The values of minimum direct gap and electron affinity in this table are calculated, not measured. They come from optB88-vdW runs in SIESTA for 8 films with (100) faces. The geometries used here come from an earlier relaxation with PBE.

```
crystal        crystal structure    film  minimum direct gap (eV)  electron affinity (eV)
HfGeO4(100)                 Cmmm  13.1 Å                      0.9                     7.2
SiGeO4(100)                 Cmmm   6.1 Å                      2.9                     5.5
In2SbAs(100)               P-4m2   6.8 Å                      0.5                     4.4
Cd5TeSe4(100)              I-4m2   4.5 Å                      1.8                     3.8
Si2CN4(100)                 Aea2   5.5 Å                      3.6                     3.0
BaLaGaO4(100)               I4mm   9.9 Å                      2.0                     2.4
HfO2(100)               P4_2/nmc   7.2 Å                      3.8                     2.4
SrCaH4(100)               Pmn2_1   3.7 Å                      3.6                     1.6
```

HfGeO4(100) has the largest electron affinity in the table, at 7.2 eV. SrCaH4(100) has the smallest, at 1.6 eV. In this table, the electron affinity tends to be smaller where the minimum direct gap is larger. SiGeO4(100) and Cd5TeSe4(100) do not fit the tendency. The minimum direct gap is 2.9 eV for SiGeO4(100) and 1.8 eV for Cd5TeSe4(100). The electron affinity is 5.5 eV for SiGeO4(100) and 3.8 eV for Cd5TeSe4(100), so the electron affinity of SiGeO4(100) is larger.